The following values of minimum optical phonon frequency, maximum zone-centre phonon frequency without LO shift and formation energy were obtained by calculation for 8 crystals that contain lead. All calculations used PBEsol as implemented in GPAW 26.7.0.

| crystal | structure | min. optical phonon at Γ (cm⁻¹) | max. phonon at Γ, no LO shift (cm⁻¹) | formation energy (eV/atom) |
|---|---|---|---|---|
| Ba2TiPbO6 | P4/mmm | −308.5 | 708.6 | −2.445 |
| CdPbSe2 | P4/mmm | 29.1 | 128.2 | −0.449 |
| BaZr2PbO6 | Pmm2 | 41.9 | 704.8 | −2.957 |
| Sc2ZnPb | P4/mmm | 88.1 | 222.8 | −0.382 |
| BaPbCl6 | R-3m | −45.4 | 269.4 | −1.395 |
| SnPb2TeSe2 | Imm2 | −50.2 | 129.3 | −0.426 |
| GePbSeS | R3m | 46.3 | 200.3 | −0.384 |
| ZnPb | WC type | 70.0 | 142.2 | 0.235 |

The formation energy ranges from −2.957 eV/atom for BaZr2PbO6 to 0.235 eV/atom for ZnPb. A higher formation energy mostly goes together with a higher minimum optical phonon frequency in this table.

Against the tendency, SnPb2TeSe2 shows a higher formation energy than BaZr2PbO6 (−0.426 eV/atom against −2.957 eV/atom) together with a lower minimum optical phonon frequency (−50.2 cm⁻¹ against 41.9 cm⁻¹). Of the crystals listed, 3 contain barium. Their mean formation energy is −2.266 eV/atom, while that of the others is −0.281 eV/atom. Any negative value among the phonon frequencies below stands for an imaginary frequency. It follows that the structure is not stable in this arrangement.